**Calculated distance to the site's neighbours and change in volume per atom for point defects in crystals that contain iron**

The workflow computed distance to the site's neighbours and change in volume per atom for 14 point defects in crystals that contain iron. It used r2SCAN as the method and the unnamed code as the program. The results are collected in the following table.

```json
[
  {"crystal": "Fe2O3", "crystal structure": "R-3c", "defect": "16.7% F", "mean distance to neighbours (Å)": 2.20, "change in volume (%)": 22.231},
  {"crystal": "AlFe3", "crystal structure": "Fm-3m", "defect": "25% Pb", "mean distance to neighbours (Å)": 2.64, "change in volume (%)": 5.175},
  {"crystal": "LaFe4P12", "crystal structure": "Im-3", "defect": "25% Mn", "mean distance to neighbours (Å)": 2.34, "change in volume (%)": 2.340},
  {"crystal": "AlFeCo2", "crystal structure": "Heusler", "defect": "Sn-doped, cell of 32 atoms", "mean distance to neighbours (Å)": 2.52, "change in volume (%)": 2.111},
  {"crystal": "BaFeO3", "crystal structure": "P6_3/mmc", "defect": "Ru-doped, cell of 30 atoms", "mean distance to neighbours (Å)": 1.96, "change in volume (%)": 1.962},
  {"crystal": "Fe6Co6NiPt", "crystal structure": "P4mm", "defect": "16.7% Ru", "mean distance to neighbours (Å)": 2.73, "change in volume (%)": 1.733},
  {"crystal": "FeCoNi", "crystal structure": "P3m1", "defect": "Pt-doped, cell of 27 atoms", "mean distance to neighbours (Å)": 2.56, "change in volume (%)": 1.541},
  {"crystal": "VAlFe2", "crystal structure": "Heusler", "defect": "Zn-doped, cell of 32 atoms", "mean distance to neighbours (Å)": 2.50, "change in volume (%)": 1.182},
  {"crystal": "FeNi3", "crystal structure": "Cu3Au type", "defect": "Mn-doped, cell of 32 atoms", "mean distance to neighbours (Å)": 2.53, "change in volume (%)": 1.081},
  {"crystal": "FeGe2", "crystal structure": "I4/mcm", "defect": "Mn-doped, cell of 24 atoms", "mean distance to neighbours (Å)": 2.55, "change in volume (%)": 0.692},
  {"crystal": "GaFeCo2", "crystal structure": "Heusler", "defect": "Al-doped, cell of 32 atoms", "mean distance to neighbours (Å)": 2.45, "change in volume (%)": -0.073},
  {"crystal": "Ti2FeCuO6", "crystal structure": "R3", "defect": "Ga-doped, cell of 40 atoms", "mean distance to neighbours (Å)": 2.01, "change in volume (%)": -0.520},
  {"crystal": "GaFe3", "crystal structure": "Cu3Au type", "defect": "Si-doped, cell of 32 atoms", "mean distance to neighbours (Å)": 2.55, "change in volume (%)": -0.746},
  {"crystal": "Fe3Ge", "crystal structure": "P6_3/mmc", "defect": "16.7% Ni", "mean distance to neighbours (Å)": 2.58, "change in volume (%)": -1.407}
]
```

The distance to the site's neighbours ranges from 1.96 Å for Ru-doped BaFeO3 to 2.73 Å for Fe6Co6NiPt with 16.7% Ru. No clear tendency links the change in volume per atom to the distance to the site's neighbours in these data.